### Computed Poisson's ratio, longitudinal speed of sound and mean nearest-neighbour distance for crystals that contain tin

Below are calculated Poisson's ratio, longitudinal speed of sound and mean nearest-neighbour distance for 7 crystals that contain tin. The values come from MACE-MPA-0 calculations run in MACE 0.3.16.

\begin{tabular}{lrrr}
\hline
crystal & Poisson's ratio & longitudinal speed of sound (km/s) & mean nearest-neighbour distance (Å) \\
\hline
Sn4PbSe5 (I4/mmm) & 0.31 & 3.4 & 3.0085 \\
CsSnPbCl5 (Fmmm) & 0.27 & 2.1 & 2.8310 \\
Si7Sn (P-43m) & 0.29 & 6.7 & 2.4173 \\
Ba2RuSnO6 (Fm-3m) & 0.27 & 5.7 & 2.2280 \\
ZrSiSnC (Pmn2\_1) & 0.31 & 4.8 & 2.1900 \\
Sr2HfSnO6 (C2/m) & 0.27 & 6.1 & 2.1688 \\
Si5GeSnC5 (Cm) & 0.28 & 7.8 & 1.9737 \\
\hline
\end{tabular}

Where the mean nearest-neighbour distance is larger, the longitudinal speed of sound is usually lower. Compare Si7Sn and ZrSiSnC: mean nearest-neighbour distance 2.4173 Å and 2.1900 Å, longitudinal speed of sound 6.7 km/s and 4.8 km/s. Despite the larger mean nearest-neighbour distance, Si7Sn has the higher longitudinal speed of sound. Sn4PbSe5 has the largest mean nearest-neighbour distance in the table (3.0085 Å), and Si5GeSnC5 has the smallest mean nearest-neighbour distance (1.9737 Å).